**Calculated lattice parameters c for crystals of space group P1 that contain oxygen**

Using HSE06 in the unnamed code, we computed the lattice parameters c of 7 crystals of space group P1 that contain oxygen. The table summarizes these results. The mean atomic mass follows from the composition. It is not an output of the calculations.

```
crystal	mean atomic mass (u)	c (Å)
Ti3GeN4O2	30.43	5.8013
ZrTiV2O8	30.75	5.5004
TaV3O10	35.27	6.4898
TiGe3N4O2	35.38	5.6161
Ta3VO10	53.84	6.7090
Ge3Se4O2	62.86	6.7689
Ge3Se5O	69.86	7.1488
```

A higher mean atomic mass usually goes with a larger lattice parameter c in this set. The trend does not hold for ZrTiV2O8 and Ti3GeN4O2. ZrTiV2O8 has a mean atomic mass of 30.75 u, which is higher than the 30.43 u of Ti3GeN4O2. Its lattice parameter c of 5.5004 Å is still smaller than the 5.8013 Å of Ti3GeN4O2.

We separate the 3 crystals that contain titanium from the rest. Their mean lattice parameter c is 5.6393 Å, against 6.7791 Å for the others. At 7.1488 Å, Ge3Se5O shows the largest lattice parameter c of the set. ZrTiV2O8 shows the smallest, with 5.5004 Å.